## Minimum direct gap and volume per atom of crystals with the antifluorite structure

For 12 crystals with the antifluorite structure, the minimum direct gap and volume per atom were calculated with MS2, using GPAW. The values are given in the table below.

```
crystal	minimum direct gap (eV)	volume per atom (Å³)
Li2O	5.5	8.2
Li2Se	4.2	17.7
Li2Te	3.9	22.7
Rb2S	2.8	38.8
K2Te	2.7	45.1
Na2Te	2.7	31.8
Na2Se	2.7	25.8
Rb2Se	2.6	43.3
Mg2Si	2.4	21.0
Mg2C	1.8	13.2
Mg2Ge	1.5	21.5
Ca2C	0.3	20.6
```

Within this table, the minimum direct gap gives no clear indication of the volume per atom. The 3 crystals that contain lithium have a mean volume per atom of 16.2 Å³, the others one of 29.0 Å³.